Table of product of resistivity and mean free path and density of states near the Fermi level for crystals of space group F-43m

We calculated the product of resistivity and mean free path and density of states near the Fermi level of 7 crystals of space group F-43m with PBE, using GPAW 26.7.0, and collected the results in this table.

| crystal | resistivity × mean free path (×10⁻¹⁶ Ω m²) | DOS within 0.2 eV of the Fermi level (states/eV per atom) |
|---|---|---|
| AlNiCu2 | 6.9 | 0.413 |
| AlCd2Ag | 7.9 | 0.396 |
| Li2GaRh | 9.8 | 0.342 |
| Zn2GaPt | 10.2 | 0.299 |
| AlCu2Mo | 11.1 | 0.813 |
| Mg2GaPt | 11.4 | 0.265 |
| TiAlWMo | 12.1 | 1.071 |

For this set, the density of states near the Fermi level and the product of resistivity and mean free path look largely unrelated. TiAlWMo comes out on top for density of states near the Fermi level with 1.071 states/eV per atom, while Mg2GaPt sits at the bottom with 0.265 states/eV per atom.